# Calculated outward shift of the neighbours and defect formation energy of point defects in crystals that contain silicon

For 13 point defects in crystals that contain silicon, the outward shift of the neighbours and defect formation energy given here were obtained from PET-OMat-S calculations carried out with UPET 0.3.1.

```
crystal,crystal structure,defect,mean outward shift of neighbours (Å),defect formation energy (eV)
Si3Ge3N8,P-6,"Si vacancy, cell of 27 atoms",0.13,11.2
Si4GeC5,Cm,"C vacancy (site 3 of 5), cell of 29 atoms",0.01,3.3
HfSiC2,R3m,"Si-on-Hf antisite, cell of 28 atoms",-0.18,0.1
SiGe,P3m1,"Ge-on-Si antisite (next to 1 Ge and 3 Si), cell of 24 atoms",0.04,0.0
Ta2W2Si7Ge,Cm,"Si vacancy (site 3 of 7), cell of 35 atoms",0.00,2.2
CoNi2Si6,Immm,"Si vacancy (next to 2 Co and 2 Ni), cell of 35 atoms",-0.03,1.7
SiGe3,P-6m2,"Si vacancy, cell of 31 atoms",-0.12,2.6
W2MoSi4Ge2,Cm,"W vacancy (next to 5 Ge and 5 Si), cell of 26 atoms",-0.04,2.5
ZrSiS,P4/nmm,"Zr vacancy, cell of 23 atoms",0.00,4.6
Ti3VSi4,Pmmm,"V-on-Si antisite (site 1 of 2), cell of 32 atoms",-0.03,0.4
Mg2Si,antifluorite,"Si vacancy, cell of 23 atoms",-0.01,1.3
Si4Ge3C,Pm,"C vacancy (site 2 of 2), cell of 31 atoms",0.01,0.5
Si5Ge9,R3m,"Ge-on-Si antisite (site 2 of 5), cell of 42 atoms",0.05,0.0
```

No evident connection between the defect formation energy and the outward shift of the neighbours emerges from these data.

The energies listed are for neutral defects, where atoms are exchanged with the pure elements.